**The density and mean nearest-neighbour distance of crystals that contain zirconium as calculated**

The density and mean nearest-neighbour distance shown in the table for 14 crystals that contain zirconium are not measured but computed, using PBE as implemented in SIESTA 5.4.2. While the other values are calculated, the mean atomic mass simply follows from the chemical formula of each crystal. As a rule, PBE gives volumes a little larger than those measured, and the densities are correspondingly a little too low.

| crystal | structure | mean atomic mass (u) | density (g/cm³) | mean nearest-neighbour distance (Å) |
|---|---|---|---|---|
| Zr6BiSb | P-6m2 | 110 | 7.96 | 3.14 |
| ZrHgSbN | P3m1 | 107 | 6.71 | 2.32 |
| ZrPtSi | Pnma | 105 | 10.47 | 2.59 |
| ZrTaCu2 | P4mm | 100 | 10.24 | 2.72 |
| Zr3Hf3C2N2 | R-3 | 86 | 9.68 | 2.28 |
| Zr3O | R32 | 72 | 6.63 | 2.28 |
| ZrNb5N6 | R32 | 53 | 8.04 | 2.21 |
| Zr2TiWSi8 | C222 | 53 | 5.80 | 2.59 |
| ZrH | P4_2/mmc | 46 | 5.84 | 2.05 |
| Zr2N2O | I4/mmm | 45 | 4.17 | 2.05 |
| Ca2ZrHfO6 | P4/mmm | 45 | 5.28 | 2.23 |
| ZrTiN2 | P-6m2 | 42 | 6.33 | 2.20 |
| ZrTi3O8 | P2/m | 30 | 4.46 | 1.99 |
| ZrBe12 | I4/mmm | 15 | 2.83 | 2.18 |

- If we order the crystals by mean nearest-neighbour distance, we see that those with a larger mean nearest-neighbour distance mostly also have a higher mean atomic mass, though not in every case.
- A counterexample is provided by Zr2TiWSi8, whose mean nearest-neighbour distance of 2.59 Å is larger than the 2.28 Å of Zr3Hf3C2N2, while its mean atomic mass (53 u) is nevertheless lower than the 86 u of Zr3Hf3C2N2.
- The mean nearest-neighbour distance ranges from 1.99 Å for ZrTi3O8 up to 3.14 Å for Zr6BiSb, so these two crystals mark the smallest and the largest mean nearest-neighbour distance in the table.